The values of band gaps in this table are calculated, not measured. They come from LDA runs in FLEUR for 8 crystals of space group P3m1. The geometries used here come from an earlier relaxation with rev-vdW-DF2. The column of mean atomic mass comes from the formula, not from the calculations.

```
crystal,mean atomic mass (u),band gap (eV)
WMo3Te5Se3,112.22,0.2
Zr2Se3S,75.24,0.2
Zn2GeTe3,97.70,0.7
Si7Ge4PbC4,46.40,0.0
NbBiCl,112.45,0.0
Si4GeC3,27.63,0.0
ZrSnSe2S2,72.00,0.3
AlGe2SbS5,50.48,0.4
```

In this set, the mean atomic mass does not follow the band gap in any clear way.

With LDA, calculated band gaps usually fall short of measured ones.